For 9 crystals that contain boron, the Young's modulus and maximum zone-centre phonon frequency without LO shift were calculated with PBEsol using Quantum ESPRESSO, and the results are given below.

```
crystal,structure,Young's modulus (GPa),"max. phonon at Γ, no LO shift (cm⁻¹)"
Sc3TlB,Pm-3m,140.7,463
GaBSbP,P3m1,158.8,669
InBPN,P3m1,193.3,928
Ti3PbB,Pm-3m,206.5,668
Ga3BP2N2,P-4m2,227.9,710
Al3BP2N2,P-4m2,231.3,718
NaBO2,I-42d,232.6,966
B4AsPN2,P-42m,449.8,967
BN,wurtzite,873.2,1116
```

Crystals with a higher maximum zone-centre phonon frequency without LO shift mostly have a higher Young's modulus as well. InBPN and Ga3BP2N2 break the pattern. The maximum zone-centre phonon frequency without LO shift is 928 cm⁻¹ for InBPN and 710 cm⁻¹ for Ga3BP2N2, yet the Young's modulus of InBPN, 193.3 GPa, is lower than the 227.9 GPa of Ga3BP2N2. Grouping the crystals shows that the 5 which contain nitrogen reach a mean maximum zone-centre phonon frequency without LO shift of 888 cm⁻¹, against 692 cm⁻¹ for the others.